Below are the gap between filled and empty levels and defect formation energy of 12 point defects in crystals that contain silicon. The calculations used PBE as implemented in VASP.

```
crystal     crystal structure                                                                    defect  gap between filled and empty levels (eV)  defect formation energy (eV)
In2Si2O7                 C2/m                                 O vacancy (site 2 of 3), cell of 32 atoms                                     2.304                         5.130
CoSi                    P2_13                                       Si-on-Co antisite, cell of 32 atoms                                     0.000                         4.819
Si                   I4_1/amd  Si interstitial, +1% biaxial strain in the (001) plane, cell of 33 atoms                                     0.000                         3.672
Co3IrSi3Ge                 R3                                       Si-on-Ir antisite, cell of 32 atoms                                     0.000                         3.189
SiGeN2O                    Cm                                O vacancy (next to 2 Ge), cell of 29 atoms                                     2.898                         3.077
Si5Ge7                     Cm                                Si vacancy (site 4 of 5), cell of 35 atoms                                     0.000                         2.658
SiGe11                     Cm                               Ge vacancy (site 3 of 11), cell of 23 atoms                                     0.000                         2.621
Si11Ge5                    Pm                                Ge vacancy (site 2 of 5), cell of 31 atoms                                     0.000                         2.519
Si5Sn                    P2/m                         Sn-on-Si antisite (site 2 of 5), cell of 24 atoms                                     0.000                         0.445
SiGe2Sn                 P-4m2                                       Si-on-Ge antisite, cell of 32 atoms                                     0.000                         0.126
SiGe2                    P3m1                         Si-on-Ge antisite (site 3 of 8), cell of 36 atoms                                     0.460                         0.057
Si3GeC2                    C2                                        C-on-Ge antisite, cell of 36 atoms                                     0.000                        -1.515
```

The defect formation energy does not follow the gap between filled and empty levels in any clear way here. Only neutral defects are considered. Their energies assume that atoms are exchanged with the pure elements.